**Minimum direct gap, ionisation energy and mean nearest-neighbour distance of films with (110) faces that contain nitrogen**

Below are minimum direct gap, ionisation energy and mean nearest-neighbour distance for 11 films with (110) faces that contain nitrogen. All values come from r2SCAN calculations run in VASP.

```
crystal        crystal structure                    film  minimum direct gap (eV)  ionisation energy (eV)  mean nearest-neighbour distance (Å)
InN(110)             zinc blende                   8.8 Å                     0.65                     5.3                               2.1210
NbN(110)                  I4_1md                   5.1 Å                     0.40                     3.0                               2.1149
ScAlN2(110)               P4/mmm                  19.3 Å                     1.42                     3.7                               2.1105
Sc2Ga3N5(110)                  –  8 Å, Sc at the surface                     0.86                     3.0                               2.0750
ScN(110)             zinc blende                   5.1 Å                     1.82                     3.6                               2.0429
Al2Ga3N5(110)                  –  8 Å, Al at the surface                     0.36                     4.7                               1.9851
Al2InN3(110)              Cmc2_1                   9.8 Å                     2.03                     5.5                               1.8935
Ge2N2O(110)               Cmc2_1                   4.9 Å                     2.60                     6.8                               1.7549
CuSi2N3(110)              Cmc2_1                   9.5 Å                     2.35                     4.6                               1.7309
SiN2(110)                   Pa-3                   6.3 Å                     1.05                     5.8                               1.5948
BN(110)              zinc blende                   7.7 Å                     3.72                     6.8                               1.5111
```

Most crystals with a larger mean nearest-neighbour distance have a smaller minimum direct gap, with some exceptions. Compare ScAlN2(110) and Al2Ga3N5(110). With 2.1105 Å, the mean nearest-neighbour distance of ScAlN2(110) is larger than the 1.9851 Å of Al2Ga3N5(110), yet its minimum direct gap, 1.42 eV, is larger than 0.36 eV.